I've put the Drude plasma energy, bulk modulus, band gap and product of resistivity and mean free path of 7 crystals that contain tin into the table below. The figures come from r2SCAN calculations run in the unnamed plane-wave code.

```
crystal             Drude plasma energy (eV)  bulk modulus (GPa)  band gap (eV)  resistivity × mean free path (×10⁻¹⁶ Ω m²)
PtSn2 (fluorite)                         5.9              106.69          0.000                                        14.6
Ag2AuSn (P-6m2)                          8.4               85.24          0.000                                         9.6
AuSn3 (Cu3Au type)                       8.2               64.85          0.000                                         9.8
SnSb (rock salt)                         8.7               57.66          0.000                                         9.9
AuSn (NiAs type)                         7.5               85.92          0.000                                        11.0
CuPdSn2 (P-3m1)                          7.4              102.46          0.000                                        10.4
MgAuSn (P6_3mc)                          6.1               65.09          0.000                                        13.6
```

PtSn2 has the highest bulk modulus in the table, at 106.69 GPa, and SnSb the lowest, at 57.66 GPa. Broadly, the higher the bulk modulus, the lower the Drude plasma energy, though the rule is not strict. AuSn goes against this: its bulk modulus is higher than that of MgAuSn (85.92 GPa against 65.09 GPa), yet its Drude plasma energy is higher (7.5 eV against 6.1 eV).